Crystals that contain cobalt compared by maximum zone-centre phonon frequency without LO shift, net spin moment per atom and minimum optical phonon frequency

We ran PBEsol calculations in VASP 6.6.1 for 8 crystals that contain cobalt, and the table gives their maximum zone-centre phonon frequency without LO shift, net spin moment per atom and minimum optical phonon frequency.

| crystal | max. phonon at Γ, no LO shift (cm⁻¹) | net moment per atom (μB) | min. optical phonon at Γ (cm⁻¹) |
|---|---|---|---|
| MnCo2Si (Heusler) | 327.1 | 1.2 | 264.63 |
| Co2Pd (P-3m1) | 298.0 | 1.2 | 98.67 |
| Co2NiPt (P4mm) | 264.9 | 1.1 | 144.65 |
| Co2NiGe (Heusler) | 269.8 | 0.5 | 173.59 |
| AlCo2Ag (P4/mmm) | 305.1 | 0.5 | 89.53 |
| CaCoF4 (Cmmm) | 478.7 | 0.5 | 42.20 |
| CoNiO2 (R-3m) | 726.9 | 0.2 | 188.60 |
| Co3W (Cu3Au type) | 265.6 | 0.1 | 159.97 |

The maximum zone-centre phonon frequencies without LO shift do not follow the net spin moments per atom in any recognisable pattern.